## Point defects in crystals that contain niobium compared by distance to the site's neighbours and substitution energy

Take 12 point defects in crystals that contain niobium. Their distance to the site's neighbours and substitution energy were worked out with MACE-MPA-0+D3(BJ) in MACE, and that is what the table shows.

```
crystal,crystal structure,defect,mean distance to neighbours (Å),substitution energy (eV)
NaLiNb2O6,R3,"Mg-doped, cell of 40 atoms",2.131,-1.46
Ba3SrNb2O9,P-3m1,"Ta-doped, cell of 30 atoms",1.917,-1.20
LiNbZnO4,P4_122,"Ti-doped, cell of 28 atoms",2.005,-0.41
Nb4As3P,C2,"Mo-doped, cell of 32 atoms",2.542,1.04
NaLiNb2Br12,Pc,"S-doped, cell of 32 atoms",2.176,1.30
Li16Nb2N8O,R-3,"Na-doped, cell of 27 atoms",2.422,1.55
Li5NbO5,C2/m,"Zn-doped, cell of 33 atoms",2.105,2.20
LiNbO3,R3c,"Br-doped, cell of 40 atoms",2.499,2.93
Nb4Ag2O11,R3c,"Cl-doped, cell of 34 atoms",2.603,3.12
TaNbO5,Pmn2_1,"N-doped, cell of 28 atoms",2.031,4.13
Sr2NbAlO6,Fm-3m,"Zn-doped, cell of 40 atoms",2.041,5.43
Ba2LaNbO6,C2/m,"P-doped, cell of 40 atoms",2.391,6.24
```

Sorting by distance to the site's neighbours leaves the substitution energies scattered, so for this set there is no clear link between them. If you run down the column, P-doped Ba2LaNbO6 has the highest substitution energy at 6.24 eV, and Mg-doped NaLiNb2O6 has the lowest at -1.46 eV. With distances to the site's neighbours of 2.131 Å and 2.105 Å, Mg-doped NaLiNb2O6 and Zn-doped Li5NbO5 are practically level, while their substitution energies, -1.46 eV and 2.20 eV, differ clearly. The energies are for atoms exchanged with the pure elements, and the defects are neutral.